Table of band gap, mean nearest-neighbour distance, Poisson's ratio and shear modulus for crystals of four elements

Here you will find 14 crystals of four elements, each with its band gap, mean nearest-neighbour distance, Poisson's ratio and shear modulus as calculated in VASP 6.6.1 at the PBEsol level.

| crystal | structure | band gap (eV) | mean nearest-neighbour distance (Å) | Poisson's ratio | shear modulus (GPa) |
|---|---|---|---|---|---|
| TiTaWC3 | I4mm | 0.000 | 2.1272 | 0.231 | 217.07 |
| BaNaTi2O6 | P4/mmm | 0.000 | 2.1211 | 0.254 | 98.99 |
| Ca3Ag3SbP2 | P-6 | 0.000 | 2.7729 | 0.257 | 40.48 |
| YBi2ClO4 | P4/mmm | 1.291 | 2.3808 | 0.281 | 39.99 |
| GaIn2SbAs2 | Cm | 0.000 | 2.5589 | 0.281 | 27.51 |
| Zn2GeSnN4 | Pc | 0.779 | 1.9455 | 0.288 | 79.37 |
| AlIn3SbAs3 | R3m | 0.000 | 2.5714 | 0.300 | 24.55 |
| NiPtSiGe | Pmc2_1 | 0.000 | 2.3417 | 0.301 | 79.31 |
| MgScGaO4 | Imma | 3.340 | 2.0074 | 0.308 | 71.41 |
| Ba2TaBiO6 | Fm-3m | 2.528 | 2.2292 | 0.313 | 59.23 |
| Ba2WTeO8 | I-4 | 3.006 | 1.9672 | 0.327 | 24.46 |
| Mg4Ag3AuSb4 | P-43m | 0.000 | 2.7753 | 0.357 | 22.06 |
| Cd2HgTe2Se | P3m1 | 0.000 | 2.7283 | 0.359 | 13.62 |
| MgCd3TeSe3 | P3m1 | 0.600 | 2.6366 | 0.368 | 13.73 |

Looking at the shear modulus, Cd2HgTe2Se is at the low end of the table with 13.62 GPa and TiTaWC3 at the high end with 217.07 GPa. A higher Poisson's ratio tends to come with a lower shear modulus in this table.

MgScGaO4 and GaIn2SbAs2 go against this: MgScGaO4 has a Poisson's ratio of 0.308 and GaIn2SbAs2 one of 0.281, but the shear modulus is 71.41 GPa for MgScGaO4 and 27.51 GPa for GaIn2SbAs2, so that of MgScGaO4 is higher. The 3 crystals that contain tellurium have a mean shear modulus of 17.27 GPa, the others one of 69.09 GPa.